The table below lists the density of states near the Fermi level and work function of 9 films with (100) faces, calculated with WC in GPAW 26.7.0. The crystal structures were relaxed beforehand with r2SCAN.

| crystal | crystal structure | film | DOS within 0.2 eV of the Fermi level (states/eV per atom) | work function (eV) |
|---|---|---|---|---|
| Zr2TaGe2(100) | P4/mbm | 6.9 Å | 1.1 | 3.8 |
| NiRuMo(100) | C2/m | 9.3 Å | 1.0 | 4.5 |
| IrW(100) | Pmma | 8.9 Å | 0.8 | 5.1 |
| Ti2SiGe(100) | C2/m | 8.7 Å | 0.7 | 3.7 |
| NiPtGe2(100) | Pmn2_1 | 5.4 Å | 0.5 | 4.6 |
| NiAg2Sn(100) | P4/nmm | 8.4 Å | 0.5 | 4.5 |
| W2MoSi6(100) | C2/m | 15.6 Å | 0.3 | 4.5 |
| BaMgSi(100) | P4/nmm | 11.5 Å | 0.3 | 2.9 |
| Si2GeSnC2(100) | I-4m2 | 6.9 Å | 0.2 | 4.5 |

No clear trend connects the density of states near the Fermi level with the work function for these crystals. Of the crystals in the table, 4 contain silicon. Their mean work function is 3.9 eV, against 4.5 eV for the others.